For 10 crystals of two elements, the band gaps were calculated with mBJ using VASP, and the results are collected in the table below. The crystal structures were relaxed beforehand with PBEsol. The mean atomic mass column is taken from the formula rather than from the calculations.

| crystal | structure | mean atomic mass (u) | band gap (eV) |
|---|---|---|---|
| SiO2 | Fd-3m | 20.0 | 8.88 |
| K2Se | antifluorite | 52.4 | 4.47 |
| MgSe | wurtzite | 51.6 | 4.06 |
| La2O3 | P-3m1 | 65.2 | 4.64 |
| Rb2O | antifluorite | 62.3 | 4.18 |
| InS | Pnnm | 73.4 | 1.62 |
| MgO | P4_2/mnm | 20.2 | 5.70 |
| CdF2 | fluorite | 50.1 | 6.64 |
| CsAu | CsCl type | 164.9 | 1.05 |
| As2O5 | Fdd2 | 32.8 | 4.04 |

Sorting the table by mean atomic mass shows the band gap generally decreasing, with some exceptions. La2O3 and As2O5 go against this tendency. La2O3 has the higher mean atomic mass (65.2 u against 32.8 u), yet its band gap is larger (4.64 eV against 4.04 eV). For SiO2, the mean atomic mass is 20.0 u and the band gap 8.88 eV. For MgO, the figures are 20.2 u and 5.70 eV, so a similar mean atomic mass comes with a clearly different band gap. SiO2 tops the table for band gap with 8.88 eV, while CsAu comes last with 1.05 eV.